The table lists band gap and effective electron mass for 9 crystals of three elements, all computed with PBE in VASP 6.6.1.

```
crystal            band gap (eV)  electron mass (mₑ)
Na4SnS4 (P-42_1c)          2.083                0.32
Zr3Ge3N8 (Imm2)            0.736                0.26
YAgF4 (R-3m)               2.371                0.62
Tl3AsS3 (R3m)              1.219                0.48
LiGaSe2 (Ama2)             0.376                0.15
SnSiO4 (F-43m)             2.768                0.47
Mg4CdTe5 (R3m)             1.608                0.15
Zn7CdTe8 (R3m)             0.804                0.07
Y2ZnO4 (R3m)               2.285                0.39
```

- Where the band gap is larger, the effective electron mass is mostly larger as well.
- One exception is Na4SnS4. Its band gap is larger than that of Tl3AsS3 (2.083 eV vs 1.219 eV), but its effective electron mass is smaller (0.32 mₑ vs 0.48 mₑ).
- YAgF4 tops the table in effective electron mass with 0.62 mₑ, while Zn7CdTe8 sits at the bottom with 0.07 mₑ.